### Crystals that contain selenium compared by minimum direct gaps

The table below gives the minimum direct gaps of 12 crystals that contain selenium, calculated with PBE0@PBE in GPAW. Before these calculations, the structures had been relaxed with PBEsol, which is not the method used for the values here. One column is not a result of the calculations at all: the mean atomic mass is given by the formula.

```
crystal	structure	minimum direct gap (eV)	mean atomic mass (u)
Zn3TeSeS	P3m1	2.05	72.46
ZnCdSe2	R3m	2.29	83.93
Cd2SeS	P3m1	2.36	83.96
Zn10TeSe8S	Cm	2.67	72.26
ZnSe	P6_3mc	3.12	72.18
Al2CdSe4	I-4	3.68	68.89
Rb2Se	antifluorite	3.81	83.30
Li2AlInSe4	I-4	3.82	58.95
K2Se	antifluorite	3.91	52.39
Na4Mg2SeS3	Fmm2	4.31	31.57
Mg2SeS	P3m1	4.52	39.91
Ba2SrSeO6	R-3	5.32	53.72
```

The largest minimum direct gap in the table belongs to Ba2SrSeO6, at 5.32 eV, and the smallest to Zn3TeSeS, at 2.05 eV. Here minimum direct gap and mean atomic mass tend to go in opposite directions: where the minimum direct gap is larger, the mean atomic mass is mostly lower. The tendency does not hold everywhere. Take Cd2SeS and Zn3TeSeS: Cd2SeS has the larger minimum direct gap, 2.36 eV against 2.05 eV, but its mean atomic mass of 83.96 u is higher than the 72.46 u of Zn3TeSeS. Look also at Rb2Se and Zn10TeSe8S. The minimum direct gap is larger for Rb2Se, with 3.81 eV against 2.67 eV for Zn10TeSe8S. The mean atomic mass of Rb2Se, however, is higher: 83.30 u for Rb2Se against 72.26 u for Zn10TeSe8S. Among the crystals that contain zinc, of which there are 4, the minimum direct gap averages 2.53 eV. The rest of the table averages 3.97 eV. Take Rb2Se and Li2AlInSe4. Their minimum direct gaps are close, 3.81 eV and 3.82 eV, while their mean atomic masses are clearly apart, 83.30 u and 58.95 u.